Here we turn to 15 crystals that contain tellurium, whose volume per atom, density and formation energy were calculated with rev-vdW-DF2. All calculations were made in VASP, and the table below sets out the results.

\begin{tabular}{lrrrr}
\hline
crystal & structure & volume per atom (Å³) & density (g/cm³) & formation energy (eV/atom) \\
\hline
Au2Rh2TeC & P4mm & 17.706 & 11.6 & 0.6461 \\
GeTe & wurtzite & 34.205 & 4.9 & 0.0784 \\
Ge2Sb2Te5 & P3m1 & 30.230 & 6.3 & -0.1025 \\
GaAgTeSe & Cm & 23.060 & 6.9 & -0.1142 \\
VPtTe2Se2 & P-6m2 & 23.034 & 7.9 & -0.1258 \\
In2GeTe4 & R-3m & 30.124 & 6.4 & -0.1954 \\
WMoTe3Se & C2/m & 24.309 & 8.4 & -0.2558 \\
PtSnTe4 & P2/m & 27.855 & 8.2 & -0.2563 \\
Bi2Sb2TeSe3S2 & Cm & 28.123 & 6.4 & -0.2985 \\
Ta3WTe7S & Pm & 25.403 & 9.0 & -0.3198 \\
Mo2Te3Se & Pmm2 & 24.189 & 7.5 & -0.3497 \\
Sn2TeSe & Pmn2\_1 & 29.769 & 6.2 & -0.3662 \\
VWTe2Se2 & P3m1 & 22.795 & 7.9 & -0.3875 \\
TiWTe3Se & P3m1 & 25.055 & 7.7 & -0.4402 \\
TiMoTe3S & P3m1 & 24.282 & 6.4 & -0.6271 \\
\hline
\end{tabular}

In this set of crystals, knowing the formation energy tells us little about the volume per atom. The two show no clear connection. Among the 3 crystals that contain sulfur, the mean formation energy is -0.4151 eV/atom. The remaining crystals have a mean of -0.1558 eV/atom. Calculations of this kind do not show whether all of these crystals can be made, and some of them exist only on paper.